## Results table: Grüneisen parameter, minimum optical phonon frequency and electronic permittivity of crystals that contain silicon

For 16 crystals that contain silicon, the Grüneisen parameter, minimum optical phonon frequency and electronic permittivity were calculated in VASP 6.6.1 at the PBEsol level and are listed below.

| crystal | structure | Grüneisen parameter at 300 K | min. optical phonon at Γ (cm⁻¹) | electronic relative permittivity |
|---|---|---|---|---|
| SiS2 | I-42d | 0.49 | 116 | 5.490 |
| Li2SiO3 | Cmc2_1 | 1.04 | 202 | 2.722 |
| SiGeO4 | I4_1md | 1.26 | 185 | 3.873 |
| Mg2SiGeO6 | R3 | 1.30 | 242 | 3.398 |
| Zr2SiGeO8 | I-4 | 1.08 | 159 | 4.758 |
| Si2As2O | Cmc2_1 | 0.19 | 69 | 9.225 |
| Mg2TiSiO6 | R3 | 1.33 | 242 | 4.063 |
| SiGeO4 | I-4 | 0.25 | 146 | 2.492 |
| Si3GeO8 | Immm | 1.25 | 201 | 3.661 |
| HfSi2SnO8 | Cmmm | 1.10 | 89 | 4.201 |
| SiSe2 | I-42d | 0.50 | 65 | 6.838 |
| In2Si2O7 | C2/m | 0.44 | 107 | 3.469 |
| SiSn3O8 | Immm | 1.03 | 99 | 4.364 |
| SiO2 | Pa-3 | 1.45 | 321 | 4.044 |
| SiO2 | rutile | 1.20 | 217 | 3.466 |
| MgSiS3 | R-3 | 1.23 | 151 | 7.397 |

Where Grüneisen parameter is larger, minimum optical phonon frequency is usually higher too. Compare HfSi2SnO8 with SiGeO4 (I-4). The Grüneisen parameter of HfSi2SnO8 is larger (1.10 against 0.25), yet its minimum optical phonon frequency (89 cm⁻¹) is lower than that of SiGeO4 (I-4) (146 cm⁻¹). Close in Grüneisen parameter (1.04 vs. 1.03), Li2SiO3 and SiSn3O8 still differ clearly in minimum optical phonon frequency: 202 cm⁻¹ against 99 cm⁻¹. Calculations of this kind do not show whether all of these crystals can be made, and some exist only on paper.